Computed net spin moments per atom for a set of crystals that contain iron

The table below collects the calculated net spin moments per atom of 8 crystals that contain iron, obtained with WC in GPAW. Prior to the calculations, PBE was used to relax the crystal structures. Only the mean atomic mass was not calculated, since it follows directly from the formula.

```
crystal	structure	net moment per atom (μB)	mean atomic mass (u)
Fe7Pd	Im-3m	2.3	62.17
TlFeO3	R-3c	0.6	61.64
Fe7Co	Im-3m	2.3	56.23
FeCo2MoP2	P-62m	0.4	55.27
Na4ZnFe3As4	Pmm2	0.6	52.05
InFeO3	R-3	0.0	43.73
Fe3Co3S8	R-3m	0.2	42.92
ScFeO3	R-3	0.0	29.76
```

A larger net spin moment per atom is, for the most part, accompanied by a higher mean atomic mass. An exception appears with Fe7Co and TlFeO3. Although Fe7Co has the larger net spin moment per atom (2.3 μB against 0.6 μB), its mean atomic mass of 56.23 u is lower than the 61.64 u of TlFeO3. Splitting the table, the 3 crystals that contain oxygen average 0.2 μB in net spin moment per atom, and the rest 1.2 μB.